## Mean nearest-neighbour distance and surface energy across films with (10-11) faces

The values below are calculated with MEAM in LAMMPS 22 Jul 2025 and cover the mean nearest-neighbour distance and surface energy of 12 films with (10-11) faces.

| crystal | crystal structure | film | mean nearest-neighbour distance (Å) | surface energy (J/m²) |
|---|---|---|---|---|
| Rh(10-11) | hcp | 12.3 Å | 2.6813 | 2.747 |
| Zr(10-11) | hcp | 14.8 Å | 3.1191 | 2.406 |
| Ti(10-11) | hcp | 11.0 Å | 2.8526 | 2.364 |
| Ni4Pd(10-11) | R-3m | 4.4 Å | 2.4603 | 1.844 |
| CuPt(10-11) | R-3m | 4.6 Å | 2.5166 | 1.719 |
| Ni2Cu3(10-11) | R-3m | 6.5 Å | 2.4699 | 1.580 |
| NiPd(10-11) | R-3m | 7.0 Å | 2.5230 | 1.524 |
| Cu4Pt(10-11) | R-3m | 4.5 Å | 2.4609 | 1.409 |
| AlCo(10-11) | R-3m | 4.7 Å | 2.3461 | 1.332 |
| Cu(10-11) | hcp | 9.8 Å | 2.5120 | 1.277 |
| MgAl4(10-11) | R-3m | 7.6 Å | 2.8191 | 0.805 |
| Al(10-11) | hcp | 10.9 Å | 2.8222 | 0.719 |

The mean nearest-neighbour distance ranges from 2.3461 Å for AlCo(10-11) to 3.1191 Å for Zr(10-11). No consistent trend links the mean nearest-neighbour distance to the surface energy among the crystals listed. Close agreement in mean nearest-neighbour distance, 2.8526 Å for Ti(10-11) and 2.8222 Å for Al(10-11), comes with a clear difference in surface energy, 2.364 J/m² and 0.719 J/m².